## Table of Poisson's ratio and mean nearest-neighbour distance for crystals of space group R-3m

The Poisson's ratio and mean nearest-neighbour distance of 7 crystals of space group R-3m were calculated with LDA, using SIESTA 5.4.2, and are given in the table. The mean atomic mass column comes from the formula, not from the calculations.

```
crystal    Poisson's ratio  mean atomic mass (u)  mean nearest-neighbour distance (Å)
Sc2CN                0.273                 28.98                               2.2412
SrSi2                0.236                 47.93                               2.6385
Sb2Se3               0.249                 96.09                               2.8488
Bi4Te3Se3            0.265                145.56                               3.0015
Sn2TeSe              0.251                111.00                               3.0206
Sb2Te3               0.249                125.26                               3.0368
Bi2Te3               0.256                160.15                               3.0970
```

The mean nearest-neighbour distance of Bi2Te3, 3.0970 Å, is the largest in the table. That of Sc2CN, 2.2412 Å, is the smallest. Crystals with a larger mean nearest-neighbour distance mostly have a higher mean atomic mass, with some exceptions. Sn2TeSe and Bi4Te3Se3 go against this: Sn2TeSe has the larger mean nearest-neighbour distance (3.0206 Å against 3.0015 Å) but the lower mean atomic mass (111.00 u against 145.56 u).